For 10 crystals that contain oxygen, we calculated the minimum direct gaps with optB86b-vdW, using VASP 6.6.1, and collect the results here. All crystal structures used here come from an earlier relaxation with r2SCAN. The mean atomic mass is not a calculated result but follows from the formula.

| crystal | structure | mean atomic mass (u) | minimum direct gap (eV) |
|---|---|---|---|
| PbHBrO | Pnma | 76 | 3.15 |
| SrPbO3 | I4/mcm | 69 | 0.22 |
| WSnO4 | P2_13 | 61 | 3.61 |
| Sr2HfTiO6 | Amm2 | 50 | 2.87 |
| BaMoO4 | I4_1/a | 50 | 4.09 |
| HfSiO4 | R-3m | 45 | 1.74 |
| SrMoO4 | I4_1/a | 41 | 3.75 |
| ScGa3O6 | Cm | 35 | 2.85 |
| MgZn2O3 | P3m1 | 34 | 1.27 |
| TiO2 | Pnma | 27 | 3.24 |

The largest minimum direct gap in the table belongs to BaMoO4 (4.09 eV), the smallest to SrPbO3 (0.22 eV). Here the minimum direct gap does not follow the mean atomic mass in any obvious way.